## Crystals of three elements: band gap and formation energy

GPAW was used to calculate the band gap and formation energy of 13 crystals of three elements with PBE+D3, and the results were entered in the table.

| crystal | band gap (eV) | formation energy (eV/atom) |
|---|---|---|
| Ga4SbAs3 (Amm2) | 0.0 | -0.2850 |
| Al2SbP (P-4m2) | 0.6 | -0.3329 |
| Li2AlPb (P4/mmm) | 0.0 | -0.1911 |
| SrAl3Ga (Cmme) | 0.0 | -0.2957 |
| Zn5TeC2 (P-62m) | 0.0 | 0.3500 |
| RbK2Bi (Heusler) | 0.3 | -0.3900 |
| Mg3ZnSe4 (P4/mmm) | 0.3 | -1.0881 |
| CdHgBr4 (P-4m2) | 1.8 | -0.8205 |
| LiHO (Cmcm) | 3.7 | -1.5321 |
| Mg3ZnS4 (P4/mmm) | 1.1 | -1.3185 |
| Al2AsP (P3m1) | 1.6 | -0.5482 |
| MgCd2Te3 (P3m1) | 1.1 | -0.5657 |
| ZnPbTe2 (P3m1) | 0.4 | -0.2754 |

The crystals with the higher formation energy generally had the smaller band gap. An exception was Al2AsP: its formation energy of -0.5482 eV/atom was higher than the -1.0881 eV/atom of Mg3ZnSe4, yet its band gap, 1.6 eV, was larger than that of Mg3ZnSe4, 0.3 eV. CdHgBr4 and Mg3ZnS4 likewise did not follow the tendency: with -0.8205 eV/atom against -1.3185 eV/atom, CdHgBr4 had the higher formation energy, while its band gap was larger, at 1.8 eV against 1.1 eV for Mg3ZnS4.

The band gaps from PBE+D3 were likely to be smaller than measured ones, which is usual for this method.